### Minimum optical phonon frequency, Young's modulus, maximum zone-centre phonon frequency without LO shift and elastic constant C12 of crystals that contain indium

We report minimum optical phonon frequency, Young's modulus, maximum zone-centre phonon frequency without LO shift and elastic constant C12 of 8 crystals that contain indium, all computed with PBE using VASP 6.6.1.

| crystal | min. optical phonon at Γ (cm⁻¹) | Young's modulus (GPa) | max. phonon at Γ, no LO shift (cm⁻¹) | C12 (GPa) |
|---|---|---|---|---|
| ScInO3 (R3c) | 134.9 | 179.18 | 612 | 138.2 |
| Sc2InN3 (P-3m1) | 112.2 | 284.96 | 601 | 103.3 |
| InBAsN (P3m1) | 92.0 | 157.08 | 887 | 61.9 |
| Sc2GaInO6 (P-3m1) | 61.7 | 112.91 | 626 | 194.1 |
| GaIn3S6 (R3) | 58.2 | 61.04 | 324 | 68.1 |
| InCu3O2 (R-3m) | 53.7 | 23.82 | 594 | 37.0 |
| Al2GaIn2As5 (R3m) | 34.8 | 80.35 | 355 | 35.7 |
| KInBr2 (P-3m1) | 18.7 | 15.66 | 122 | 11.4 |

A higher elastic constant C12 tends to go with a higher minimum optical phonon frequency. Sc2GaInO6 and Sc2InN3 run against this trend. The elastic constant C12 of Sc2GaInO6 is higher (194.1 GPa against 103.3 GPa), but its minimum optical phonon frequency is lower (61.7 cm⁻¹ against 112.2 cm⁻¹). Extremes of elastic constant C12: Sc2GaInO6 at 194.1 GPa and KInBr2 at 11.4 GPa.